Below are band gaps of 15 crystals of three elements. We calculated them with SIESTA at the PBE+D3(BJ) level. All calculations start from structures relaxed with PBEsol. The mean atomic mass follows directly from each formula. PBE+D3(BJ) tends to give band gaps that are too small compared with measurements.

| crystal | mean atomic mass (u) | band gap (eV) |
|---|---|---|
| LiAuTe4 (P2/c) | 119.1 | 0.0 |
| GaAuS3 (Cc) | 72.6 | 0.2 |
| HgCdTe2 (P3m1) | 142.1 | 0.2 |
| Ga5CuSe8 (P-42m) | 74.6 | 0.5 |
| ZnSb2O6 (P4_2/mnm) | 45.0 | 0.6 |
| AlGa2As3 (Cm) | 65.2 | 0.9 |
| Cd4SeS3 (P-43m) | 78.1 | 1.2 |
| Mg2Zn3O5 (Imm2) | 32.5 | 1.6 |
| MgCdSe2 (I-42d) | 73.7 | 1.8 |
| KNaSe (half-Heusler) | 47.0 | 2.2 |
| Al7InN8 (P4/mmm) | 26.0 | 2.4 |
| Si3GeO8 (Immm) | 23.7 | 3.7 |
| Li8SnO6 (R-3) | 18.0 | 4.0 |
| MgSiO3 (C2/c) | 20.1 | 4.7 |
| Al3GaO6 (R-3) | 24.7 | 4.8 |

Crystals with a higher mean atomic mass mostly have a smaller band gap. An example against the trend: MgCdSe2 has a mean atomic mass of 73.7 u, ZnSb2O6 one of 45.0 u. The band gap of MgCdSe2 is 1.8 eV, which is larger than 0.6 eV for ZnSb2O6.

Cd4SeS3 and GaAuS3 are another exception. Cd4SeS3 has the higher mean atomic mass, with 78.1 u against 72.6 u. Yet its band gap is larger, with 1.2 eV against 0.2 eV. The band gap ranges from 0.0 eV for LiAuTe4 to 4.8 eV for Al3GaO6. The mean band gap is 3.2 eV for the 6 crystals that contain oxygen. It is 1.0 eV for all other entries.